Point defects in crystals that contain aluminium: defect formation energy and maximum shift of a host atom

The table covers 15 point defects in crystals that contain aluminium. Its columns give the defect formation energy and maximum shift of a host atom, computed with LDA in VASP.

| crystal | crystal structure | defect | defect formation energy (eV) | max. shift of a host atom (Å) |
|---|---|---|---|---|
| AlRe2B2 | Cmmm | Al vacancy, cell of 24 atoms | 1.516 | 0.093 |
| NbCr2Al2MoC2 | P3m1 | C vacancy (next to 3 Cr and 3 Mo), cell of 31 atoms | 1.004 | 0.094 |
| ScAlInN3 | P3m1 | In vacancy, cell of 23 atoms | 4.546 | 0.112 |
| Ta2NbAl9 | C2/m | Ta vacancy, cell of 35 atoms | 1.998 | 0.133 |
| Al10WMo | P312 | Al vacancy (site 3 of 5), cell of 35 atoms | 2.027 | 0.136 |
| AlInSbP | R3m | In-on-Al antisite, cell of 28 atoms | 0.182 | 0.158 |
| AlGaIn4N6 | P3m1 | N vacancy (site 4 of 6), cell of 35 atoms | 2.557 | 0.165 |
| VAlPb2O6 | Amm2 | Pb-on-Al antisite, cell of 40 atoms | 7.613 | 0.178 |
| AlInSbN | R3m | F interstitial, cell of 29 atoms | -3.658 | 0.254 |
| AlInSbAs | P3m1 | Sb-on-Al antisite, cell of 36 atoms | 1.420 | 0.313 |
| AlGaInAs3 | Pmm2 | In vacancy (site 1 of 2), cell of 23 atoms | 3.270 | 0.373 |
| InAlSb2 | P-4m2 | Al vacancy, cell of 31 atoms | 1.901 | 0.394 |
| AlIn5As6 | P3m1 | Al interstitial, cell of 37 atoms | 2.288 | 0.693 |
| ZrHfAl | Ima2 | Zr vacancy, cell of 23 atoms | 3.160 | 1.550 |
| Mg17Al6Tl6 | C2 | Mg vacancy (site 7 of 9), cell of 28 atoms | 0.245 | 2.507 |

The maximum shift of a host atom ranges from 0.093 Å for the Al vacancy in AlRe2B2 to 2.507 Å for the Mg vacancy in Mg17Al6Tl6. Sorting by defect formation energy does not sort by maximum shift of a host atom. In this set they seem unrelated.

The defects are neutral. Their energies are for atoms exchanged with the pure elements.